**Calculated Poisson's ratio, longitudinal speed of sound, Young's modulus and electronic permittivity for crystals that contain zirconium**

For 13 crystals that contain zirconium, we calculated the Poisson's ratio, longitudinal speed of sound, Young's modulus and electronic permittivity with PBEsol, using VASP 6.6.1. The results are collected in the table that follows.

| crystal | Poisson's ratio | longitudinal speed of sound (km/s) | Young's modulus (GPa) | electronic relative permittivity |
|---|---|---|---|---|
| Cs2ZrBr6 (Fm-3m) | 0.269 | 2.1 | 15.6 | 3.639 |
| ZrGeO4 (Cmmm) | 0.289 | 8.0 | 276.3 | 4.936 |
| ZrSi4C5 (I-4) | 0.288 | 9.3 | 253.9 | 10.381 |
| ZrGe2SnO8 (Cmmm) | 0.289 | 7.6 | 270.6 | 4.732 |
| ZrCdO3 (R-3) | 0.361 | 5.8 | 124.7 | 4.892 |
| ZrHf2SnO8 (Pmmm) | 0.300 | 6.7 | 256.4 | 4.729 |
| ThZrTiO6 (Cm) | 0.324 | 6.0 | 158.0 | 5.006 |
| ZrSiN2O (Cc) | 0.338 | 7.4 | 127.1 | 4.402 |
| Ba2ZrSnO6 (P4/mmm) | 0.248 | 6.5 | 242.3 | 4.786 |
| ZrHfO4 (I-4m2) | 0.393 | 6.1 | 121.8 | 4.308 |
| BaSrZrTiO6 (Pmm2) | 0.256 | 6.8 | 215.5 | 5.538 |
| Sr2ZrHfO6 (P4/m) | 0.242 | 6.7 | 247.6 | 4.563 |
| Zr3Ge3N8 (R-3m) | 0.336 | 7.1 | 202.9 | 9.384 |

Crystals with a higher Young's modulus tend to have a higher longitudinal speed of sound as well. One exception is Ba2ZrSnO6. Its Young's modulus of 242.3 GPa is higher than the 127.1 GPa of ZrSiN2O, but its longitudinal speed of sound, at 6.5 km/s, is lower than that of ZrSiN2O, at 7.4 km/s. The highest longitudinal speed of sound belongs to ZrSi4C5 (9.3 km/s), while Cs2ZrBr6 has the lowest (2.1 km/s).